**Calculated band gaps for crystals with the wurtzite structure**

The table lists the band gaps of 9 crystals with the wurtzite structure, calculated with LDA in VASP 6.6.1. The geometries had been relaxed with a different method, r2SCAN, prior to these calculations. The mean atomic mass required no calculation. It was determined from the formula of each crystal.

\begin{tabular}{lrr}
\hline
crystal & mean atomic mass (u) & band gap (eV) \\
\hline
SnC & 65.4 & 0.98 \\
SiGe & 50.4 & 0.35 \\
GaN & 41.9 & 1.95 \\
AlN & 20.5 & 4.26 \\
CdTe & 120.0 & 0.48 \\
SiC & 20.0 & 2.14 \\
GeSn & 95.7 & 0.00 \\
CdSe & 95.7 & 0.36 \\
CdS & 72.2 & 0.90 \\
\hline
\end{tabular}

The calculated band gap was largest for AlN (4.26 eV) and smallest for GeSn (0.00 eV). A larger band gap generally went together with a lower mean atomic mass. Against this tendency, the mean atomic mass of CdTe (120.0 u) was higher than that of SiGe (50.4 u), even though its band gap was larger (0.48 eV against 0.35 eV). For CdS 0.90 eV, CdSe 0.36 eV, CdTe 0.48 eV, in which one element moved down its group, the band gap did not follow a single direction.